The table below lists the band gap, volume per atom, minimum optical phonon frequency and electronic permittivity of 7 crystals of space group Fm-3m that contain fluorine, calculated with r2SCAN in the unnamed plane-wave code.

```
crystal,band gap (eV),volume per atom (Å³),min. optical phonon at Γ (cm⁻¹),electronic relative permittivity
K2SiF6,8.6,14.4,68.8,1.863
CaZrF6,7.7,19.4,18.0,1.898
K2NaAlF6,8.2,13.2,64.4,1.946
SiF3,4.6,14.7,-96.6,2.304
GeF3,4.3,16.3,-50.6,2.397
SnF3,3.4,20.6,-28.0,2.417
In2SiF6,4.1,16.7,33.1,2.858
```

- Of the crystals in the table, SnF3 has the largest volume per atom (20.6 Å³) and K2NaAlF6 the smallest volume per atom (13.2 Å³).
- On the whole, the volume per atom is smaller where the band gap is larger.
- CaZrF6 and GeF3 go against this tendency. The band gap is larger for CaZrF6 (7.7 eV) than for GeF3 (4.3 eV), whereas the volume per atom of CaZrF6, 19.4 Å³, is larger than that of GeF3, 16.3 Å³.
- The series SiF3 14.7 Å³, GeF3 16.3 Å³, SnF3 20.6 Å³ differs in one element only, taken successively down its group. Along it, the volume per atom rises each time.

Any negative entries in the phonon table should be read as imaginary frequencies. Where one appears, the structure is not stable in the form given.